Calculated minimum direct gap and mean nearest-neighbour distance of sheets that contain iodine

12 sheets that contain iodine are listed below with their minimum direct gap and mean nearest-neighbour distance. All values were calculated with r2SCAN+D3(BJ) in VASP.

| crystal | form | minimum direct gap (eV) | mean nearest-neighbour distance (Å) |
|---|---|---|---|
| MgI2 | 2 layers | 4.662 | 2.92 |
| LaIO | 2 layers | 3.852 | 2.75 |
| PbI2 | parallel, I over a deeper I | 2.906 | 3.24 |
| MgZnI4 | single layer | 2.799 | 2.87 |
| SbAsI6 | single layer | 2.346 | 2.90 |
| BiSbI6 | 3 layers | 2.299 | 3.04 |
| HgI2 | single layer | 2.238 | 2.83 |
| CuI | 5 layers | 2.164 | 2.64 |
| Ag2IBr | 2 layers | 1.659 | 2.77 |
| BiTeI | 2 layers | 1.655 | 3.12 |
| Tl2Pt4Bi3I3 | single layer | 1.462 | 2.76 |
| In2SbI | 2 layers | 0.895 | 2.92 |

MgI2 has the largest minimum direct gap in the table (4.662 eV), and In2SbI has the smallest minimum direct gap (0.895 eV). Sorting by the mean nearest-neighbour distance gives no recognizable order in the minimum direct gap.